We calculated the formation energy, lattice parameter a and band gap of 8 crystals of space group Pmn2_1 that contain iodine with PBEsol. The calculations used VASP. The table gives the results. The mean atomic mass is not a calculated result. It follows from the formula.

| crystal | mean atomic mass (u) | formation energy (eV/atom) | a (Å) | band gap (eV) |
|---|---|---|---|---|
| FeBiI | 131 | 0.08 | 3.73 | 0.000 |
| FeSbI | 102 | -0.09 | 3.80 | 0.215 |
| FeAsI | 86 | -0.13 | 3.65 | 0.260 |
| FePI | 71 | -0.18 | 3.54 | 0.323 |
| Sb2SeSI2 | 101 | -0.42 | 4.07 | 1.159 |
| LiCuI2 | 81 | -0.81 | 4.28 | 1.957 |
| Bi2IBrO2 | 109 | -1.10 | 3.92 | 2.054 |
| CsRbPb2I6 | 139 | -1.19 | 4.75 | 2.343 |

The band gap ranges from 0.000 eV for FeBiI to 2.343 eV for CsRbPb2I6. Formation energy and band gap put the crystals in opposite orders throughout. Band gaps calculated with PBEsol tend to be too small.